Using GPAW with LDA, I obtained net spin moments per atom for 13 crystals that contain titanium. These are listed in the table. The column with the mean atomic mass comes from the formulas, not from the calculations.

```
crystal            structure  mean atomic mass (u)  net moment per atom (μB)
SrMg4Ti                P-6m2                  38.8                     0.189
Sr2TiMnSe6             Fm-3m                  75.2                     0.315
TiMn2AuO4               Pmmm                  52.3                     1.164
CsTiF3      cubic perovskite                  47.6                     0.400
TiCo               CsCl type                  53.4                     0.000
KTiSeS                  Pmm2                  49.5                     0.231
TiFeSb          half-Heusler                  75.2                     0.208
TiNiSn                  Amm2                  75.1                     0.079
HfTiMn2O6                 R3                  43.2                     0.000
Ca2TiMnO6             P4/mmm                  27.9                     0.298
HfTiMoO6                P3m1                  46.5                     0.220
TiFe3Ge8                C222                  66.4                     0.178
TiSi2               fluorite                  34.7                     0.000
```

The mean net spin moment per atom is 0.444 μB for the 4 crystals that contain manganese and 0.167 μB for those that do not. No clear connection between the net spin moment per atom and the mean atomic mass shows up in these results.